## Crystals that contain iron and their volume per atom, density and formation energy

This table covers 13 crystals that contain iron. It gives their volume per atom, density and formation energy, calculated with SevenNet-0. The program was SevenNet 0.13.0. The mean atomic mass is taken directly from the formula.

```
crystal              volume per atom (Å³)  mean atomic mass (u)  density (g/cm³)  formation energy (eV/atom)
BeFeNiSi (F-43m)                     9.71                  37.9             6.48                      −0.478
Fe2MoB4 (Immm)                       8.34                  35.8             7.14                      −0.448
MnFe2Si (Heusler)                   10.89                  48.7             7.42                      −0.394
VFeC (P3m1)                         10.34                  39.6             6.36                      −0.256
ScFe6Sn6 (P6/mmm)                   17.18                  84.0             8.12                      −0.160
VFeNi6 (Cmmm)                       11.05                  57.4             8.62                      −0.130
CrGa2Fe (P4/mmm)                    12.79                  61.8             8.03                      −0.079
Mn3Ga2Fe3 (Amm2)                    12.01                  59.0             8.15                      −0.071
LiIn3Fe6Sb3 (P-6m2)                 16.86                  80.9             7.97                      −0.033
Mn2FeNi (P4/mmm)                    11.83                  56.1             7.88                      −0.012
Fe2Co3Pt (Cmmm)                     11.84                  80.6            11.30                       0.014
FeCo3Ni3 (R3m)                      10.54                  58.4             9.20                       0.069
FeAuSe2 (Amm2)                      22.54                 102.7             7.57                       0.085
```

The formation energy ranges from −0.478 eV/atom for BeFeNiSi to 0.085 eV/atom for FeAuSe2. The mean atomic mass and the formation energy tend to rise together. A higher mean atomic mass usually comes with a higher formation energy. Not every pair fits. For ScFe6Sn6 the mean atomic mass is 84.0 u and the formation energy is −0.160 eV/atom. For Mn2FeNi they are 56.1 u and −0.012 eV/atom. The formation energy of ScFe6Sn6 is lower, although its mean atomic mass is higher.